Here are 7 crystals that contain nickel. The columns show formation energies. These are calculated values. The method is PBEsol, and the program is VASP 6.6.1. The atomic mass values are not results of the calculations. They follow from the composition in the formula.

```
crystal,mean atomic mass (u),formation energy (eV/atom)
Zr3CoNi4Si4 (Pm),57,-0.8097
Co2NiSi6 (C2/m),38,-0.5738
Al8CoNi5Cu2 (Cmmm),43,-0.5588
InNi3Sn2 (P6/mmm),88,-0.3064
NiAg2GeSe4 (Pmn2_1),83,-0.1240
Fe5Ni4AgPt2 (Pmm2),84,-0.0176
In2Ni3Au (P-6m2),100,0.0283
```

Among these crystals, In2Ni3Au has the highest formation energy. Zr3CoNi4Si4 has the lowest one. A higher formation energy mostly goes with a higher mean atomic mass. The link is not strict.

Co2NiSi6 and Zr3CoNi4Si4 break this trend. Co2NiSi6 has the higher formation energy of the two, -0.5738 eV/atom against -0.8097 eV/atom. Yet its mean atomic mass is lower: 38 u against 57 u. The mean formation energy is -0.6474 eV/atom for the 3 crystals that contain cobalt. It is -0.1049 eV/atom for the remaining ones.